Computed minimum direct gap and electron affinity for films that contain silicon

With LDA in Quantum ESPRESSO 7.5, the minimum direct gap and electron affinity were calculated for 10 films that contain silicon, and the table collects the results. All structures used here had previously been relaxed with r2SCAN.

| crystal | crystal structure | film | minimum direct gap (eV) | electron affinity (eV) |
|---|---|---|---|---|
| AlSiP3(001) | Pnma | 12.1 Å | 0.60 | 4.9 |
| Si6GeC(11-20) | R3m | 3.7 Å | 0.80 | 4.6 |
| SiSn(11-20) | wurtzite | 8.5 Å, H-capped | 1.65 | 3.5 |
| SiGe(11-20) | wurtzite | 11.9 Å, H-capped | 1.44 | 3.5 |
| SnSiO4(010) | P2_12_12 | 4.9 Å | 2.94 | 5.4 |
| Si3Sn(11-20) | P3m1 | 8.0 Å, H-capped | 1.87 | 3.5 |
| SiGeO4(001) | P-42_1m | 5.6 Å | 3.18 | 5.4 |
| SiO2(110) | C222_1 | 4.4 Å | 5.53 | 3.1 |
| SiC(100) | C2/m | 19.9 Å | 0.85 | 3.8 |
| LiInSi2O6(001) | C2/c | 10.1 Å | 1.61 | 4.7 |

In the table, the largest minimum direct gap belongs to SiO2(110) (5.53 eV) and the smallest minimum direct gap to AlSiP3(001) (0.60 eV). No evident pattern links the minimum direct gap to the electron affinity among these crystals. The mean minimum direct gap is 3.31 eV for the 4 crystals that contain oxygen and 1.20 eV for all others.